Crystals of three elements compared by volume per atom and transverse speed of sound

This table gives volume per atom and transverse speed of sound for 13 crystals of three elements. None of these values are measured. They come from vdW-DF3-opt2 calculations carried out in Quantum ESPRESSO.

```
crystal                volume per atom (Å³)  transverse speed of sound (km/s)
Y3MgO (Pm-3m)                         22.11                               3.3
GaInS3 (P6_3/mmc)                     21.36                               2.4
ScAlO3 (R3c)                           9.88                               5.0
Ca3SnSe4 (Pm-3m)                      25.90                               2.7
GaAgSe2 (P-4m2)                       25.00                               1.7
ZnCuO2 (P4/mmm)                        9.59                               2.8
GaAgTe2 (P-4m2)                       30.93                               1.5
HgCdSe2 (P-4m2)                       29.47                               1.4
Zn3CdO4 (Pm-3m)                       10.91                               2.9
TiPtGe (half-Heusler)                 17.51                               2.4
PtIrSi (half-Heusler)                 15.05                               2.4
Zn2BeS3 (Imm2)                        17.61                               3.4
Zr2CN (P4/mmm)                        12.43                               5.1
```

Crystals with a larger volume per atom mostly have a lower transverse speed of sound, though this is a tendency and not a strict rule. Compare Y3MgO with PtIrSi. Although Y3MgO has the larger volume per atom (22.11 Å³ versus 15.05 Å³), its transverse speed of sound of 3.3 km/s is higher than the 2.4 km/s of PtIrSi.

The transverse speed of sound ranges from 1.4 km/s for HgCdSe2 to 5.1 km/s for Zr2CN. Averaged over the 3 crystals that contain gallium, the transverse speed of sound is 1.9 km/s. For the remaining crystals the mean is 3.1 km/s.